Crystals of space group Pm: bulk modulus, volume per atom and Young's modulus

The bulk modulus, volume per atom and Young's modulus given here for 9 crystals of space group Pm are results of MACE-MPA-0 calculations carried out with MACE 0.3.16.

```
crystal	bulk modulus (GPa)	volume per atom (Å³)	Young's modulus (GPa)
TaCo3Ir3Mo	285	13.47	348.99
Ta2W2Si7Ge	232	14.13	376.52
NiPd3Pt2Si2Ge	174	14.33	126.37
Ti4Ni3RuSi4	166	13.61	206.76
Al3CoNiCu	162	12.17	183.31
Si5PbN8	147	11.58	183.24
NiPd2RuGe4	123	15.47	118.77
Si5Ge5C2	86	17.94	100.37
GaIn2Sb3	43	33.92	51.37
```

A tendency is seen for the Young's modulus to be lower in crystals whose volume per atom is larger. An exception is Ta2W2Si7Ge: its volume per atom is larger than that of Si5PbN8 (14.13 Å³ against 11.58 Å³), yet its Young's modulus is higher (376.52 GPa against 183.24 GPa).